Below are outward shift of the neighbours and maximum shift of a host atom of 11 titanium vacancies. The values come from PET-OMAD-S calculations run in UPET.

```
crystal,crystal structure,defect,mean outward shift of neighbours (Å),max. shift of a host atom (Å)
Ti,hcp,"Ti vacancy, cell of 35 atoms",-0.01,0.05
Ti3NbSi4,Pmmm,"Ti vacancy (site 3 of 3), cell of 31 atoms",-0.06,0.19
HfTi3Si8,C222,"Ti vacancy (site 2 of 2), cell of 35 atoms",-0.04,0.13
Ti5Te4,I4/m,"Ti vacancy (12-fold site), cell of 26 atoms",-0.03,0.13
TiTaC2,R-3m,"Ti vacancy, cell of 27 atoms",0.04,0.07
ZrTiN2,P4/mmm,"Ti vacancy, cell of 31 atoms",0.11,0.12
HfTi2N3,P-3m1,"Ti vacancy (site 3 of 3), cell of 47 atoms",0.07,0.09
Ti2AlN,Cmcm,"Ti vacancy, −0.5% biaxial strain in the (10-10) plane, cell of 31 atoms",0.05,0.07
TiNb2CN2,P-3m1,"Ti vacancy, cell of 23 atoms",0.08,0.09
TiSi2,Cmcm,"Ti vacancy, cell of 29 atoms",-0.09,0.16
TiNbAl6,Cmmm,"Ti vacancy, cell of 31 atoms",-0.02,0.14
```

The largest maximum shift of a host atom in the table belongs to the Ti vacancy in Ti3NbSi4 (0.19 Å), the smallest to the Ti vacancy in Ti (0.05 Å). The table shows maximum shift of a host atom falling as outward shift of the neighbours rises. Crystals with a larger outward shift of the neighbours mostly have a smaller maximum shift of a host atom. The Ti vacancy in ZrTiN2 and the Ti vacancy in Ti break the pattern. Outward shift of the neighbours: 0.11 Å for the Ti vacancy in ZrTiN2, -0.01 Å for the Ti vacancy in Ti. Maximum shift of a host atom: 0.12 Å for the Ti vacancy in ZrTiN2, 0.05 Å for the Ti vacancy in Ti, so the maximum shift of a host atom of the Ti vacancy in ZrTiN2 is larger. For the 3 crystals that contain silicon, the mean maximum shift of a host atom comes to 0.16 Å. The other crystals give 0.10 Å.